### Computed mean nearest-neighbour distance and surface energy for films that contain tantalum

For 10 films that contain tantalum, the mean nearest-neighbour distance and surface energy were calculated in UPET with PET-MAD-S 1.6, and the table collects the results.

| crystal | crystal structure | film | mean nearest-neighbour distance (Å) | surface energy (J/m²) |
|---|---|---|---|---|
| Sr2LaTaAs4(100) | C2/m | 14.3 Å | 2.7803 | 1.295 |
| TaW(010) | Cmmm | 4.6 Å | 2.6710 | 2.971 |
| HfTaSi(010) | Pnma | 5.4 Å | 2.6262 | 2.781 |
| TaN(10-10) | P-62m | 16.6 Å | 2.0819 | 2.864 |
| TaC(110) | rock salt | 11.0 Å | 2.1749 | 3.562 |
| Ta2NbCN2(010) | Amm2 | 4.6 Å | 2.0114 | 3.210 |
| Ta2WCN2(010) | Amm2 | 8.8 Å | 2.1401 | 3.423 |
| Ti2TaC3(010) | Immm | 6.6 Å | 2.1345 | 1.926 |
| Ta2AsP(11-20) | P-6m2 | 8.3 Å | 2.5015 | 2.334 |
| TiTaC2(110) | P4/mmm | 8.8 Å | 2.1329 | 1.777 |

The values showed no evident connection between mean nearest-neighbour distance and surface energy. Ta2WCN2(010) and Ti2TaC3(010) had nearly the same mean nearest-neighbour distance, 2.1401 Å and 2.1345 Å, but clearly different surface energy: 3.423 J/m² against 1.926 J/m². The smallest mean nearest-neighbour distance in the table belonged to Ta2NbCN2(010) (2.0114 Å), the largest to Sr2LaTaAs4(100) (2.7803 Å).